## Formation energy, longitudinal speed of sound and bulk modulus of crystals that contain arsenic

Here are 19 crystals that contain arsenic, each with its formation energy, longitudinal speed of sound and bulk modulus. The numbers come from calculations with PET-MAD-S 1.6, run in UPET.

| crystal | structure | formation energy (eV/atom) | longitudinal speed of sound (km/s) | bulk modulus (GPa) |
|---|---|---|---|---|
| HgSiSbAs | I2_12_12_1 | 0.0546 | 3.80 | 58 |
| InAs | Immm | −0.1428 | 3.88 | 62 |
| Ga2In4Sb3As3 | Cm | −0.2740 | 3.90 | 49 |
| LiSn2As2 | R-3m | −0.2750 | 3.38 | 39 |
| TaWMo2As6 | Cm | −0.2894 | 4.55 | 98 |
| AlGa5As3N3 | Pm | −0.2991 | 5.79 | 106 |
| Al4Sb3As | R3m | −0.3203 | 4.80 | 54 |
| Al5GaSb4As2 | Pm | −0.3490 | 4.77 | 55 |
| In5As3P2 | Imm2 | −0.3750 | 4.24 | 59 |
| Al3In2Sb2As3 | Cm | −0.3756 | 4.47 | 56 |
| Ga3In4As7 | C2 | −0.3932 | 4.27 | 58 |
| Al3In3Sb2AsP3 | P1 | −0.3952 | 4.77 | 59 |
| Al2Ga2SbAs3 | Pmm2 | −0.4364 | 4.92 | 63 |
| Al2GaIn2As5 | R3m | −0.4600 | 4.68 | 62 |
| Al3GaSbAs3 | Pm | −0.4694 | 5.13 | 62 |
| Al4SbAs2P | Pm | −0.5199 | 5.67 | 65 |
| Al6In2As5N3 | Pm | −0.5496 | 5.88 | 93 |
| GaAl3As4 | Pm | −0.5617 | 5.45 | 68 |
| ZnAlAsS | R3m | −0.8167 | 5.52 | 68 |

The formation energy spans a range from −0.8167 eV/atom for ZnAlAsS to 0.0546 eV/atom for HgSiSbAs. In most cases, the crystals with the higher formation energy show the lower longitudinal speed of sound. AlGa5As3N3 and Al2GaIn2As5 go against this tendency. AlGa5As3N3 has the higher formation energy, −0.2991 eV/atom against −0.4600 eV/atom. Yet its longitudinal speed of sound is higher, 5.79 km/s against 4.68 km/s. On average, the formation energy is −0.4627 eV/atom for the 12 crystals that contain aluminium. For the rest, it is −0.2421 eV/atom.